## Band gaps across crystals that contain indium

The rows hold 8 crystals that contain indium. Their band gaps are calculated values, obtained with PBE in Quantum ESPRESSO. The geometries come from an earlier relaxation with PBEsol. The mean atomic mass was not computed. It is read off the chemical formula.

| crystal | structure | mean atomic mass (u) | band gap (eV) |
|---|---|---|---|
| Ga3InO6 | Cm | 42.00 | 1.758 |
| Sc4InN5 | C2/m | 36.47 | 0.756 |
| In2SbP | P3m1 | 95.59 | 0.000 |
| Al2InN3 | P3m1 | 35.13 | 1.169 |
| Al2InB3N6 | Cm | 23.77 | 2.282 |
| InBiSb2 | P-4m2 | 141.83 | 0.000 |
| Y2Al2In3N7 | R3m | 48.16 | 1.459 |
| GaIn2N3 | P3m1 | 56.90 | 0.000 |

Where the band gap is larger, the mean atomic mass is mostly lower. Exceptions exist. Take Ga3InO6: its band gap, 1.758 eV, is larger than that of Al2InN3, 1.169 eV. Yet its mean atomic mass, 42.00 u, is higher than that of Al2InN3, 35.13 u. Split the table. The 3 crystals that contain aluminium average 1.637 eV in band gap, the remaining ones 0.503 eV.